## Films that contain oxygen, calculated work function and maximum atomic spin moment

For 11 films that contain oxygen, the work function and maximum atomic spin moment were calculated with PBEsol, using VASP. The values are given in the table below.

| crystal | crystal structure | film | work function (eV) | max. spin moment of an atom (μB) |
|---|---|---|---|---|
| SrCaCuO4(001) | – | 12 Å, Ca at the surface | 4.52 | 0.035 |
| Mo3Si3Se2O10(100) | – | 10 Å, Se at the surface | 4.84 | 0.205 |
| MgNiO2(11-20) | R-3m | 7.4 Å | 3.91 | 1.489 |
| CoPtO2(11-20) | R-3m | 7.0 Å | 4.64 | 1.530 |
| Ti9N2O7(10-11) | – | 7 Å, N at the surface | 3.79 | 0.133 |
| CoO(001) | rock salt | 16.7 Å | 4.49 | 2.524 |
| Fe2CoO3(001) | I4/mmm | 12.6 Å | 4.04 | 3.639 |
| MgCo3O4(100) | C2/m | 14.3 Å | 4.12 | 2.589 |
| SrFe2O3(100) | Cmmm | 3.8 Å | 3.41 | 3.407 |
| FeO(101) | P4_2/mmc | 9.7 Å | 5.05 | 3.113 |
| Li2FeCoO4(010) | C2/m | 4.2 Å | 4.44 | 2.974 |

The work function ranges from 3.41 eV for SrFe2O3(100) to 5.05 eV for FeO(101). No consistent connection is found between the maximum atomic spin moment and the work function of the crystals listed.